For each of 8 crystals of space group P2_1 that contain nitrogen, we calculated the lattice parameter b, lattice parameter c and volume per atom with PBEsol, using Quantum ESPRESSO, and the results are collected in the table below.

```
crystal,b (Å),c (Å),volume per atom (Å³)
AlInBN3,4.84,5.321,9.89
HfNbNO3,5.08,5.262,11.06
Mg2SiGeN4,5.08,6.554,11.21
Mg2SiSnN4,5.14,6.723,12.15
AlGaInN3,5.28,5.669,12.24
SiGeN2O,4.99,5.389,12.90
YAlInN3,5.33,6.057,14.13
Ga4AsPN2,5.75,7.018,15.75
```

Of all the crystals in the table, Ga4AsPN2 has the largest volume per atom, at 15.75 Å³, and AlInBN3 the smallest volume per atom, at 9.89 Å³. If you sort the table by volume per atom, you will find that a larger volume per atom generally means a larger lattice parameter b. One exception is worth pointing out: SiGeN2O has a larger volume per atom than Mg2SiSnN4 (12.90 Å³ against 12.15 Å³), but its lattice parameter b is smaller, 4.99 Å compared with 5.14 Å.